r2SCAN calculations in the unnamed code give the maximum zone-centre phonon frequency without LO shift and mean nearest-neighbour distance of the 15 crystals of space group Pnma listed here.

```
crystal  max. phonon at Γ, no LO shift (cm⁻¹)  mean nearest-neighbour distance (Å)
TiPtSi                                  449.4                                2.469
SnS                                     295.2                                2.634
CoSi                                    468.6                                2.265
ThSe2                                   201.0                                2.991
Li2HIO                                 3691.8                                1.708
Sc2Se3                                  274.4                                2.751
PtSi                                    411.1                                2.417
ThS2                                    333.8                                2.851
TiSi                                    464.1                                2.476
NaMgF3                                  500.2                                2.039
BaCl2                                   204.2                                3.129
BaBr2                                   132.2                                3.291
RuSi                                    427.8                                2.436
Lu3NbO7                                 916.1                                2.066
LaScO3                                  669.3                                2.157
```

As a rule, where the maximum zone-centre phonon frequency without LO shift is higher, the mean nearest-neighbour distance is smaller. Against this tendency, TiSi has a higher maximum zone-centre phonon frequency without LO shift than PtSi (464.1 cm⁻¹ against 411.1 cm⁻¹) and yet a larger mean nearest-neighbour distance (2.476 Å against 2.417 Å).

Averaged over the 3 crystals that contain oxygen, the maximum zone-centre phonon frequency without LO shift is 1759.1 cm⁻¹, against 346.8 cm⁻¹ for the others. The maximum zone-centre phonon frequency without LO shift is highest for Li2HIO and lowest for BaBr2, at 3691.8 cm⁻¹ and 132.2 cm⁻¹.